**Crystals that contain antimony: elastic constant C44 and volume per atom**

For 15 crystals that contain antimony I calculated the elastic constant C44 and volume per atom with MACE-MPA-0, using MACE, and collected the results in the table below.

| crystal | structure | C44 (GPa) | volume per atom (Å³) |
|---|---|---|---|
| Cs2AgSbI6 | P4/mmm | 5.42 | 45.8 |
| GaIn2Sb2As | P3m1 | 18.04 | 31.9 |
| Ca4SbAs | I4mm | 24.49 | 29.9 |
| In3B2Sb4P | R3m | 8.09 | 26.6 |
| Al5Sb2As3 | R3m | 25.43 | 25.7 |
| In4SbAsN2 | P3m1 | 9.54 | 23.5 |
| Al2Ga3SbP4 | R3m | 33.49 | 22.3 |
| Sc5PtSb3 | P6_3/mcm | 39.12 | 21.7 |
| Al4SbAs2N | R3m | 24.95 | 21.3 |
| MgGeSbN | P3m1 | 17.85 | 21.2 |
| Zr4CoIr3Sb4 | P-43m | 62.32 | 20.6 |
| InB4Sb4P | I-4 | 39.54 | 19.3 |
| InNi2AgSb | P3m1 | 40.08 | 17.5 |
| Ba2SbPO6 | Fm-3m | 61.41 | 13.8 |
| LiZn3SbO6 | R-3c | 48.51 | 12.1 |

- There is a general tendency for the elastic constant C44 to be lower when the volume per atom is larger, but it is a tendency, not a strict rule.
- Al5Sb2As3 and MgGeSbN go against the trend. The volume per atom is larger for Al5Sb2As3 (25.7 Å³ versus 21.2 Å³), but the elastic constant C44 of Al5Sb2As3 (25.43 GPa) is higher than that of MgGeSbN (17.85 GPa).
- The 3 crystals that contain nitrogen have a mean elastic constant C44 of 17.45 GPa, and the rest have a mean of 33.83 GPa.
- If you sort by elastic constant C44, Zr4CoIr3Sb4 comes out on top with 62.32 GPa and Cs2AgSbI6 at the bottom with 5.42 GPa.